### Calculated formation energies for crystals that contain zinc

For 13 crystals that contain zinc we have calculated the formation energies with PET-MAD-S 1.6, using UPET 0.3.1, and the results are collected in the following table. The column for the mean atomic mass requires no calculation, as it is given by the formula of each crystal.

```
crystal	structure	formation energy (eV/atom)	mean atomic mass (u)
ZnCN2	R-3m	-0.1671	26.35
ZnHF	half-Heusler	-0.8810	28.46
LiZnAl	P4mm	-0.0122	33.10
MgZn3Se2S2	P3m1	-1.0969	55.31
V4Zn5	I4/mmm	-0.0832	58.96
ZnCu3Pd2	P-3m1	-0.1758	78.14
Mg3ZnTe4	Cmmm	-0.7907	81.09
ZnCdSe2	Cm	-0.7993	83.93
ZnAg	C2/m	-0.0506	86.62
Zn3Cd3Te5Se	P3m1	-0.5832	104.20
MgZn4In3Pt4	Pmm2	-0.4794	117.55
Zn2Cd3HgTe6	P1	-0.5221	119.51
LuTaZnPt	P4mm	-0.4695	154.09
```

Within this set of crystals, the formation energy and the mean atomic mass vary without any clear connection between them. The 3 crystals that contain selenium have a mean formation energy of -0.8265 eV/atom, while the remaining ones average -0.3632 eV/atom. The formation energy is highest for LiZnAl, where it reaches -0.0122 eV/atom, and lowest for MgZn3Se2S2, where it comes to -1.0969 eV/atom.